### Crystals that contain silicon, computed mean nearest-neighbour distance and minimum direct gap

The table below lists the mean nearest-neighbour distance and minimum direct gap of 14 crystals that contain silicon, calculated with SCAN in VASP.

<table>
<tr><th>crystal</th><th>mean nearest-neighbour distance (Å)</th><th>minimum direct gap (eV)</th></tr>
<tr><td>SiO2 (P3_221)</td><td>1.609</td><td>6.832</td></tr>
<tr><td>Si3GeO8 (C2)</td><td>1.624</td><td>5.421</td></tr>
<tr><td>SiGeO4 (P321)</td><td>1.657</td><td>4.535</td></tr>
<tr><td>SnSiO4 (Cc)</td><td>1.666</td><td>3.817</td></tr>
<tr><td>TiSiO4 (Pmn2_1)</td><td>1.820</td><td>2.001</td></tr>
<tr><td>ZrSiO4 (Pmn2_1)</td><td>1.856</td><td>3.066</td></tr>
<tr><td>Si4SnC5 (P3m1)</td><td>1.899</td><td>2.692</td></tr>
<tr><td>SiS2 (P3_221)</td><td>2.134</td><td>3.025</td></tr>
<tr><td>Si5Ge (P-3m1)</td><td>2.361</td><td>1.345</td></tr>
<tr><td>V2NiRuSi2 (R3m)</td><td>2.371</td><td>0.362</td></tr>
<tr><td>Si4Ge5Sn (Imm2)</td><td>2.418</td><td>0.467</td></tr>
<tr><td>Si5GeSn2 (Cmm2)</td><td>2.438</td><td>0.366</td></tr>
<tr><td>Si3Ge5Sn2 (I-4m2)</td><td>2.467</td><td>0.285</td></tr>
<tr><td>HfNiSi (half-Heusler)</td><td>2.476</td><td>1.340</td></tr>
</table>

There is a general tendency for the mean nearest-neighbour distance to be smaller in crystals whose minimum direct gap is larger. Comparing HfNiSi with V2NiRuSi2 gives a counterexample. The minimum direct gap is larger for HfNiSi (1.340 eV against 0.362 eV), while the mean nearest-neighbour distance is larger (2.476 Å against 2.371 Å). The comparison of SiS2 with TiSiO4 gives one more exception. SiS2 has the larger minimum direct gap (3.025 eV, against 2.001 eV for TiSiO4), while its mean nearest-neighbour distance of 2.134 Å is nonetheless larger than the 1.820 Å found for TiSiO4. The mean nearest-neighbour distance ranges from 1.609 Å for SiO2 to 2.476 Å for HfNiSi.